For this report I calculated the volume per atom, formation energy and density of 13 crystals that contain titanium, using r2SCAN in the unnamed code, and the results are gathered in the table below. It should be said that the mean atomic mass is taken from the formula and is not an output of the calculations.

| crystal | structure | volume per atom (Å³) | formation energy (eV/atom) | density (g/cm³) | mean atomic mass (u) |
|---|---|---|---|---|---|
| LiTiPt2 | Heusler | 14.3 | -0.89 | 12.91 | 111.24 |
| ZrTi5O6 | P-62m | 10.6 | -2.80 | 5.56 | 35.55 |
| Ti12In2TlSn | P-6m2 | 18.0 | -0.19 | 6.51 | 70.45 |
| Ti3Mo3C2O4 | P-3m1 | 10.3 | -1.10 | 6.97 | 43.29 |
| TiAl3 | P6_3/mmc | 15.6 | -0.36 | 3.43 | 32.20 |
| Ti3Cu2 | I4/mmm | 14.7 | -0.08 | 6.10 | 54.14 |
| Ti3Al2Mo3C4 | P-3m1 | 12.3 | -0.61 | 6.01 | 44.45 |
| HfTiAlCuO6 | R3 | 10.3 | -2.88 | 6.68 | 41.29 |
| Ti2Ta2CN | P3m1 | 13.2 | -1.00 | 10.17 | 80.61 |
| Ti6AlGaC2 | P4/mmm | 14.4 | -0.72 | 4.72 | 40.79 |
| TiNbSi3Ge | C2 | 14.7 | -0.48 | 5.60 | 49.61 |
| Ti3NO2 | P-3m1 | 9.7 | -2.38 | 5.43 | 31.60 |
| TiTaO4 | I4_1md | 11.3 | -3.15 | 7.15 | 48.80 |

In most cases a higher density goes with a higher mean atomic mass. One exception concerns HfTiAlCuO6 and TiNbSi3Ge. The density is higher for HfTiAlCuO6 (6.68 g/cm³) than for TiNbSi3Ge (5.60 g/cm³), while the mean atomic mass of HfTiAlCuO6, at 41.29 u, is lower than that of TiNbSi3Ge, at 49.61 u. Although the atoms of TiNbSi3Ge are heavier, it is the less dense of the two because they take up more room, with a volume per atom of 14.7 Å³ compared with 10.3 Å³ for HfTiAlCuO6. Density is the mean atomic mass divided by the volume per atom, so this fully accounts for the difference. The mean density is 5.21 g/cm³ for the 4 crystals that contain aluminium and 7.38 g/cm³ for all the others. Of the crystals in the table, LiTiPt2 has the highest density (12.91 g/cm³) and TiAl3 has the lowest density (3.43 g/cm³). Whether each of these crystals can be made is not something this type of calculation can show, and some of them exist only on paper.